# Volumes per atom for a set of crystals of space group I4mm

Here we consider 12 crystals of space group I4mm and report their volumes per atom, which were calculated at the PBE level with VASP. The mean atomic mass listed in the table follows from the formula alone and was not computed. With PBE, calculated volumes are usually a little too large, and the densities correspondingly a little too small.

| crystal | mean atomic mass (u) | volume per atom (Å³) |
|---|---|---|
| LiF | 12.97 | 8.31 |
| B5P | 14.17 | 13.19 |
| TiC | 29.94 | 10.17 |
| Na3LaO3 | 36.55 | 17.90 |
| GaP | 50.35 | 18.43 |
| SrCl2 | 52.84 | 29.09 |
| BeTe | 68.31 | 20.44 |
| GdN | 85.63 | 15.49 |
| Sn3Se | 108.78 | 25.91 |
| In3Sb2As | 110.48 | 33.47 |
| PbS | 119.63 | 27.21 |
| PbSe | 143.09 | 30.15 |

On the whole, the volume per atom is larger where the mean atomic mass is higher, although the trend is not strict. An example of an exception is provided by GdN and GaP. The mean atomic mass is higher for GdN (85.63 u) than for GaP (50.35 u), but the volume per atom is smaller for GdN, at 15.49 Å³ against 18.43 Å³. Among these crystals, In3Sb2As has the largest volume per atom, at 33.47 Å³, while LiF has the smallest, at 8.31 Å³.